Table of gap between filled and empty levels, maximum atomic spin moment and distance to the site's neighbours for point defects in crystals that contain oxygen

Below are the gap between filled and empty levels, maximum atomic spin moment and distance to the site's neighbours of 6 point defects in crystals that contain oxygen. They were calculated with rSCAN. The program was VASP.

| crystal | crystal structure | defect | gap between filled and empty levels (eV) | max. spin moment of an atom (μB) | mean distance to neighbours (Å) |
|---|---|---|---|---|---|
| K2TaSbO6 | P4/mmm | 16.7% N | 0.000 | 0.60 | 2.02 |
| Tl2O | – | 25% N, sheet | 0.028 | 0.49 | 2.55 |
| Sr2CaO3 | P-3m1 | 16.7% N, −2.4% biaxial strain in the (0001) plane | 0.000 | 0.69 | 2.59 |
| HfGeO4 | P6_3mc | Bi-doped, cell of 36 atoms | 0.841 | 0.23 | 2.08 |
| Mg3GaInO6 | R3m | P-doped, cell of 33 atoms | 0.486 | 0.34 | 2.41 |
| LiVO3 | R-3 | 25% Pb | 0.000 | 0.71 | 2.47 |

The largest maximum atomic spin moment belongs to LiVO3 with 25% Pb. The smallest maximum atomic spin moment belongs to Bi-doped HfGeO4. The table shows a tendency. The gap between filled and empty levels mostly falls as the maximum atomic spin moment grows.